This table covers 9 crystals with the hcp structure. For each, the density and mean nearest-neighbour distance were computed with rev-vdW-DF2. VASP was used.

| crystal | density (g/cm³) | mean nearest-neighbour distance (Å) |
|---|---|---|
| Pd | 11.785 | 2.7435 |
| Zn | 7.337 | 2.6431 |
| Mg | 1.783 | 3.1685 |
| Pt | 20.886 | 2.7473 |
| Sb | 7.451 | 3.3066 |
| Rh | 12.346 | 2.6824 |
| Pb | 11.160 | 3.4749 |
| Be | 1.886 | 2.2090 |
| Sn | 7.217 | 3.3436 |

The mean nearest-neighbour distance ranges from 2.2090 Å for Be to 3.4749 Å for Pb. Between mean nearest-neighbour distance and density, no clear connection appears in this table. Pd and Pt have nearly the same mean nearest-neighbour distance: 2.7435 Å and 2.7473 Å. Their density differs clearly, 11.785 g/cm³ against 20.886 g/cm³.